# Table of mean nearest-neighbour distance and band gap for films with (11-20) faces

The data set covers 10 films with (11-20) faces. For each of them the mean nearest-neighbour distance and band gap were calculated in SIESTA 5.4.2 with BLYP, and the results are listed in the table.

| crystal | crystal structure | film | mean nearest-neighbour distance (Å) | band gap (eV) |
|---|---|---|---|---|
| WO3(11-20) | P6/mmm | 8.6 Å | 1.9442 | 0.58 |
| Al2PN(11-20) | P3m1 | 5.2 Å | 2.0014 | 1.36 |
| Ti5S3O2(11-20) | – | 8 Å, O at the surface | 2.2597 | 0.00 |
| Li4CdP2(11-20) | R-3m | 8.7 Å | 2.4761 | 1.16 |
| CdS(11-20) | – | 8 Å, S at the surface | 2.5459 | 1.87 |
| Cd2SeS(11-20) | – | 8 Å, Se at the surface | 2.6019 | 1.80 |
| Cd2TeS(11-20) | – | 8 Å, Te at the surface | 2.6483 | 1.83 |
| CdHgTeS(11-20) | – | 9 Å, S at the surface | 2.6654 | 0.69 |
| CdHgTeSe(11-20) | – | 9 Å, Se at the surface | 2.7481 | 0.77 |
| HgCdTe2(11-20) | – | 9 Å, Te at the surface | 2.8560 | 0.91 |

There is no evident connection between the mean nearest-neighbour distance and the band gap of the crystals listed here. The mean nearest-neighbour distance is largest for HgCdTe2(11-20), with 2.8560 Å, and smallest for WO3(11-20), with 1.9442 Å.